## Lattice parameter a and density of crystals with the rock-salt structure that contain tellurium

For 6 crystals with the rock-salt structure that contain tellurium, we calculated the lattice parameter a and density with BLYP+D4, using VASP, and collect the results here. The mean atomic mass column is taken from the formulas rather than computed.

| crystal | a (Å) | density (g/cm³) | mean atomic mass (u) |
|---|---|---|---|
| LaTe | 6.4778 | 6.512 | 133.3 |
| HgTe | 6.1313 | 9.458 | 164.1 |
| SnTe | 6.3962 | 6.252 | 123.2 |
| TiTe | 5.6547 | 6.446 | 87.7 |
| PbTe | 6.6715 | 7.489 | 167.4 |
| InTe | 6.2791 | 6.503 | 121.2 |

Crystals with a higher mean atomic mass tend to have a larger lattice parameter a as well. Compare HgTe and SnTe: HgTe has the higher mean atomic mass, 164.1 u against 123.2 u, yet its lattice parameter a of 6.1313 Å is smaller than the 6.3962 Å found for SnTe. The largest lattice parameter a in the table belongs to PbTe (6.6715 Å), the smallest to TiTe (5.6547 Å).